### Computed maximum gap near the Fermi level, substitution energy and distance to the site's neighbours for lead-doped crystals

The following table holds 9 lead-doped crystals together with their maximum gap near the Fermi level, substitution energy and distance to the site's neighbours, all calculated by me with LDA in CP2K.

| crystal | crystal structure | defect | max. gap near the Fermi level (eV) | substitution energy (eV) | mean distance to neighbours (Å) |
|---|---|---|---|---|---|
| ZnGa2O4 | spinel | Pb-doped, cell of 28 atoms | 1.53 | 4.3 | 2.22 |
| Al5InN6 | Cm | Pb-doped, cell of 24 atoms | 1.48 | 5.8 | 2.23 |
| CaF2 | fluorite | Pb-doped, cell of 48 atoms | 5.92 | 5.4 | 2.45 |
| Al2PN | P3m1 | Pb-doped, cell of 36 atoms | 0.58 | 2.1 | 2.53 |
| CdP2 | Pna2_1 | Pb-doped, cell of 24 atoms | 0.61 | 1.6 | 2.53 |
| GaIn3P4 | P-43m | Pb-doped, cell of 32 atoms | 0.35 | 1.7 | 2.64 |
| Ag2BrCl | R-3m | Pb-doped, cell of 28 atoms | 0.85 | 0.1 | 2.93 |
| GeSb2Te2S2 | R3m | Pb-doped, cell of 28 atoms | 0.26 | -0.5 | 2.97 |
| SiBi4Te7 | P-3m1 | Pb-doped, cell of 48 atoms | 0.24 | -0.1 | 3.15 |

Crystals with a higher substitution energy mostly have a smaller distance to the site's neighbours. The tendency does not hold for Pb-doped Al5InN6 and Pb-doped ZnGa2O4: although the substitution energy of Pb-doped Al5InN6 (5.8 eV) is higher than that of Pb-doped ZnGa2O4 (4.3 eV), the distance to the site's neighbours of Pb-doped Al5InN6 (2.23 Å) is larger than that of Pb-doped ZnGa2O4 (2.22 Å). The substitution energy is highest for Pb-doped Al5InN6, with 5.8 eV, and lowest for Pb-doped GeSb2Te2S2, with -0.5 eV. For these neutral defects, the energies assume that atoms are exchanged with the pure elements.